This entry records calculated mean nearest-neighbour distance and minimum direct gap for 14 sheets that contain indium. All values were obtained with LDA as implemented in CP2K 2026.2.

| crystal | form | mean nearest-neighbour distance (Å) | minimum direct gap (eV) |
|---|---|---|---|
| InGeBiTe4 | single layer | 2.94 | 0.65 |
| InTe | parallel, Te over Te | 2.78 | 1.27 |
| GaIn5Te6 | single layer | 2.71 | 1.72 |
| GaIn3Te4 | single layer | 2.70 | 1.49 |
| InBr3 | single layer | 2.67 | 3.04 |
| Sc2In2Te2SeS3 | single layer | 2.60 | 0.20 |
| GaInSe2 | parallel, Se over Ga | 2.54 | 1.08 |
| InCl3 | single layer | 2.51 | 3.88 |
| InS | single layer | 2.50 | 2.00 |
| GaInSe3 | single layer | 2.48 | 0.36 |
| GaIn5S6 | single layer | 2.44 | 2.07 |
| GaIn3S4 | single layer | 2.43 | 2.04 |
| GaInS2 | 3 layers | 2.41 | 1.06 |
| InBCO | single layer | 1.87 | 0.77 |

InGeBiTe4 shows the largest mean nearest-neighbour distance, 2.94 Å, whereas InBCO shows the smallest, 1.87 Å. Comparing the minimum direct gap with the mean nearest-neighbour distance across the table reveals no clear pattern.